# Results for films with (11-20) faces: surface energy, work function and mean nearest-neighbour distance

The table below lists the surface energy, work function and mean nearest-neighbour distance of 8 films with (11-20) faces, all calculated with PBEsol in VASP.

```
crystal           crystal structure    film  surface energy (J/m²)  work function (eV)  mean nearest-neighbour distance (Å)
Sb(11-20)                      R-3m  10.8 Å                  0.464                 4.4                               2.8405
AlIn2SbP2(11-20)              P-3m1   5.7 Å                  0.678                 4.4                               2.6002
CoRu(11-20)                    R-3m   6.4 Å                  2.984                 4.6                               2.4497
Al4NiHg(11-20)                 R-3m   4.1 Å                  1.235                 4.3                               2.4259
YScIn2N4(11-20)                R-3m   8.3 Å                  2.076                 3.8                               2.2144
ScGaInN3(11-20)                P3m1   7.9 Å                  2.070                 4.3                               2.1074
V2SiC(11-20)                   R-3m   4.3 Å                  2.590                 4.0                               2.0581
HfTiN2(11-20)                 P-6m2   6.1 Å                  2.886                 3.8                               2.0311
```

In most cases, a crystal with a larger work function also showed a larger mean nearest-neighbour distance. One case ran the other way: CoRu(11-20), with the larger work function (4.6 eV against 4.4 eV for Sb(11-20)), had a mean nearest-neighbour distance of 2.4497 Å, smaller than the 2.8405 Å of Sb(11-20). Averaged over the 3 crystals that contain nitrogen, the work function was 4.0 eV, against 4.3 eV for the rest.